Maximum atomic spin moment and gap between filled and empty levels in aluminium-doped crystals

The table lists the maximum atomic spin moment and gap between filled and empty levels of 11 aluminium-doped crystals. All values were calculated with r2SCAN in the unnamed plane-wave code. The crystal structures were relaxed beforehand with a different method, PBEsol.

\begin{tabular}{lrrrr}
\hline
crystal & crystal structure & defect & max. spin moment of an atom (μB) & gap between filled and empty levels (eV) \\
\hline
SiO2 & C222\_1 & Al-doped, cell of 36 atoms & 0.14 & 0.00 \\
Si2SnO6 & C2 & Al-doped, cell of 36 atoms & 0.16 & 0.00 \\
CuSnF6 & P-1 & Al-doped, cell of 32 atoms & 0.99 & 0.00 \\
HfSiO4 & P2\_1 & Al-doped, cell of 24 atoms & 0.16 & 0.00 \\
CoF2 & P4\_2/mnm & Al-doped, −1.6\% biaxial strain in the (001) plane, cell of 24 atoms & 2.56 & 0.00 \\
Si3CO8 & C2 & Al-doped, cell of 48 atoms & 0.17 & 0.02 \\
SiGeO4 & C2 & Al-doped, cell of 36 atoms & 0.22 & 0.06 \\
CsGeBr3 & R3m & Al-doped, cell of 35 atoms & 0.16 & 0.08 \\
MnH4Cl2O2 & C2/m & Al-doped, cell of 36 atoms & 3.93 & 0.75 \\
Zr3Ti2Pb5O15 & Cm & Al-doped, cell of 25 atoms & 0.10 & 0.89 \\
ScFeBi2O6 & R3 & Al-doped, cell of 40 atoms & 3.85 & 1.93 \\
\hline
\end{tabular}

The mean gap between filled and empty levels is 0.02 eV for the 5 crystals that contain silicon, and 0.61 eV for the rest. In this table the maximum atomic spin moment and the gap between filled and empty levels show no clear relation.